Table of maximum atomic spin moment and gap between filled and empty levels for point defects in crystals that contain silicon

Values of maximum atomic spin moment and gap between filled and empty levels are given for 7 point defects in crystals that contain silicon. They were obtained from TPSS calculations run in VASP. The atomic positions and cell shapes come from an earlier relaxation with r2SCAN.

```
crystal  crystal structure                                      defect  max. spin moment of an atom (μB)  gap between filled and empty levels (eV)
Si                 diamond                  Re-doped, cell of 32 atoms                               0.6                                      0.00
Si5SnN8                 Pm                  Se-doped, cell of 28 atoms                               0.3                                      0.12
Si3SnC4              P-43m                   B-doped, cell of 32 atoms                               0.2                                      0.00
MgSiAs2              I-42d                  Ge-doped, cell of 32 atoms                               0.3                                      0.29
HfSi5N8                I-4  N vacancy (next to 2 Si), cell of 27 atoms                               0.2                                      0.27
Si3SnO8               Immm  Si vacancy (site 1 of 2), cell of 35 atoms                               0.5                                      0.00
MgSiN2              Pna2_1                  Mn-doped, cell of 32 atoms                               4.2                                      2.31
```

The 3 crystals that contain nitrogen have a mean gap between filled and empty levels of 0.90 eV, the remaining ones 0.07 eV. No trend linking maximum atomic spin moment to gap between filled and empty levels is evident in the data.